**Niobium-doped crystals compared by distance to the site's neighbours and substitution energy**

Tabulated are calculated distance to the site's neighbours and substitution energy (r2SCAN, VASP 6.6.1) for 21 niobium-doped crystals.

```
crystal    crystal structure                             defect  mean distance to neighbours (Å)  substitution energy (eV)
ReW2O9                  Cmmm         Nb-doped, cell of 24 atoms                            1.979                      -1.7
ZrHfGe2O8               P422         Nb-doped, cell of 48 atoms                            2.178                       3.2
Sr3Sn2O7                Cmcm         Nb-doped, cell of 24 atoms                            2.044                      -2.7
Ta3SiGe5                  C2         Nb-doped, cell of 27 atoms                            2.776                      -0.4
Ta                       bcc         Nb-doped, cell of 32 atoms                            2.854                       0.0
HfMoN2                 P-6m2         Nb-doped, cell of 36 atoms                            2.294                       0.6
OsSb2                   Pnnm         Nb-doped, cell of 24 atoms                            2.761                       0.7
TiSi                    Cmmm         Nb-doped, cell of 32 atoms                            2.774                       0.4
MoSi2                 P6_222         Nb-doped, cell of 27 atoms                            2.638                      -0.2
CoSi2               fluorite         Nb-doped, cell of 24 atoms                            2.354                       0.6
Hf2TiCN2               P-3m1         Nb-doped, cell of 24 atoms                            2.256                       1.3
TiIr3             Cu3Au type         Nb-doped, cell of 32 atoms                            2.742                       0.3
ScNi2            cubic Laves         Nb-doped, cell of 24 atoms                            2.841                       1.2
YVO4                I4_1/amd         Nb-doped, cell of 36 atoms                            1.834                      -0.3
ZnSnP2                 I-42d         Nb-doped, cell of 32 atoms                            2.433                       0.4
Ir3RuO8                 Cmmm         Nb-doped, cell of 24 atoms                            1.982                      -5.9
VWN2                    Imm2         Nb-doped, cell of 32 atoms                            2.179                       0.5
HfTi7Si8                  Pm         Nb-doped, cell of 32 atoms                            2.648                       0.2
W2MoSi6                 C222         Nb-doped, cell of 36 atoms                            2.631                      -0.3
ZrB2                  P6/mmm         Nb-doped, cell of 24 atoms                            2.518                       0.9
TaSe2                      –  Nb-doped, sheet, cell of 36 atoms                            2.654                      -0.4
```

Distance to the site's neighbours and substitution energy show no clear relation in this table. Crystals that contain oxygen (5 in total) average 2.003 Å in distance to the site's neighbours, the others 2.585 Å. The distance to the site's neighbours is largest for Nb-doped Ta, at 2.854 Å, and smallest for Nb-doped YVO4, at 1.834 Å. Energies are given for neutral defects, referenced to the pure elements for exchanged atoms.